**Densities in crystals that contain indium**

For 11 crystals that contain indium, densities were calculated with PBEsol, using VASP. The table gives the results. No calculation went into the mean atomic mass. It is taken from the formula.

```
crystal         structure  density (g/cm³)  mean atomic mass (u)
HfInAu       half-Heusler            12.53                 163.4
InPd4Bi             P-6m2            12.08                 124.9
In2AuSn2           I4/mmm             9.20                 132.8
In3Ag3Te5Se            Cm             7.56                 115.4
LuGa2InO6           P-3m1             7.49                  52.5
In2B4Sb5N            P3m1             6.27                  74.6
Sc2Al3In2N7           R3m             5.71                  35.6
GaInAsP              P3m1             5.02                  72.6
Ga3In3As2P4            Cm             4.86                  68.9
GaInF6                R-3             4.70                  37.3
InB5N6                 Cm             4.48                  21.1
```

HfInAu has the highest density in the table, 12.53 g/cm³. InB5N6 has the lowest, 4.48 g/cm³. Mostly, the density is higher in crystals whose mean atomic mass is higher. The tendency does not always hold. For GaInAsP, the mean atomic mass is higher than for LuGa2InO6 (72.6 u against 52.5 u), and still its density is lower (5.02 g/cm³ against 7.49 g/cm³). Despite heavier atoms, GaInAsP is the less dense one. Its volume per atom is 24.018 Å³, compared with 11.644 Å³ in LuGa2InO6, and since density is mean atomic mass divided by volume per atom, that settles it. Likewise, Ga3In3As2P4 does not follow the rule when set against Sc2Al3In2N7. Its mean atomic mass is higher (68.9 u against 35.6 u), but its density is lower (4.86 g/cm³ against 5.71 g/cm³). Volume per atom decides it. For Ga3In3As2P4 it is 23.566 Å³, for Sc2Al3In2N7 only 10.358 Å³. Because density is mean atomic mass over volume per atom, Ga3In3As2P4 ends up less dense than Sc2Al3In2N7 in spite of its heavier atoms. Mean density: 5.52 g/cm³ for the 4 crystals that contain gallium, 8.26 g/cm³ for the others.